## A table of crystals of three elements and their minimum direct gaps

We calculated the minimum direct gaps of 11 crystals of three elements. The method was GLLB-SC, and the program was GPAW 26.7.0. The results fill the table below. Before these calculations, the structures had been relaxed with PBEsol. The mean atomic mass is simply worked out from the chemical formula, not from the calculations.

| crystal | minimum direct gap (eV) | mean atomic mass (u) |
|---|---|---|
| ZnCd3Te4 (Cm) | 1.53 | 114.13 |
| CdSnS2 (P3m1) | 2.06 | 73.81 |
| ZrHfS4 (P2_1/c) | 1.23 | 66.33 |
| HfSnO4 (Cmmm) | 4.86 | 60.20 |
| AlIn2P3 (P3m1) | 2.33 | 58.26 |
| Ta3NbO10 (Pm) | 4.88 | 56.84 |
| BaTiO3 (P6_3/mmc) | 3.54 | 46.64 |
| TaAlO4 (P2/c) | 6.43 | 45.32 |
| Na3BiO4 (Cmmm) | 3.00 | 42.74 |
| CsScF4 (I-4m2) | 11.22 | 42.31 |
| SiGeO4 (P2_12_12) | 5.65 | 27.45 |

There is a clear trend. A higher mean atomic mass tends to come with a smaller minimum direct gap. A few crystals may break it. Not every crystal fits. Ta3NbO10 has a higher mean atomic mass than Na3BiO4, 56.84 u against 42.74 u. Yet its minimum direct gap is larger, 4.88 eV against 3.00 eV. The minimum direct gap ranges from 1.23 eV for ZrHfS4 up to 11.22 eV for CsScF4.